The table lists 13 crystals of space group R-3m. For each, it gives the Poisson's ratio and transverse speed of sound. All values were calculated with AM05 in SIESTA 5.4.2.

```json
[
  {"crystal": "AgAu3O2", "Poisson's ratio": 0.446, "transverse speed of sound (km/s)": 0.92},
  {"crystal": "Cu3AgO2", "Poisson's ratio": 0.457, "transverse speed of sound (km/s)": 1.12},
  {"crystal": "MgSn2Bi2", "Poisson's ratio": 0.312, "transverse speed of sound (km/s)": 1.57},
  {"crystal": "Cd2NF", "Poisson's ratio": 0.349, "transverse speed of sound (km/s)": 2.10},
  {"crystal": "InCuO2", "Poisson's ratio": 0.387, "transverse speed of sound (km/s)": 2.23},
  {"crystal": "MgSn2As2", "Poisson's ratio": 0.260, "transverse speed of sound (km/s)": 2.30},
  {"crystal": "GaCuO2", "Poisson's ratio": 0.336, "transverse speed of sound (km/s)": 3.10},
  {"crystal": "NiO", "Poisson's ratio": 0.350, "transverse speed of sound (km/s)": 3.24},
  {"crystal": "AlNi", "Poisson's ratio": 0.306, "transverse speed of sound (km/s)": 3.48},
  {"crystal": "Zr2BC", "Poisson's ratio": 0.254, "transverse speed of sound (km/s)": 4.32},
  {"crystal": "ScGaN2", "Poisson's ratio": 0.275, "transverse speed of sound (km/s)": 4.44},
  {"crystal": "YAlN2", "Poisson's ratio": 0.267, "transverse speed of sound (km/s)": 4.52},
  {"crystal": "ScAlN2", "Poisson's ratio": 0.206, "transverse speed of sound (km/s)": 6.26}
]
```

Compare the transverse speed of sound with the Poisson's ratio. Crystals with a higher transverse speed of sound mostly have a lower Poisson's ratio. This is a tendency, not a rule. NiO and MgSn2Bi2 break this trend. NiO has the higher transverse speed of sound of the two, 3.24 km/s against 1.57 km/s. Yet its Poisson's ratio is higher: 0.350 against 0.312. The same kind of exception appears with AlNi and MgSn2As2. AlNi has the higher transverse speed of sound of the two. It has 3.48 km/s, and MgSn2As2 has 2.30 km/s. The Poisson's ratio of AlNi is nonetheless higher. AlNi has 0.306, and MgSn2As2 has 0.260.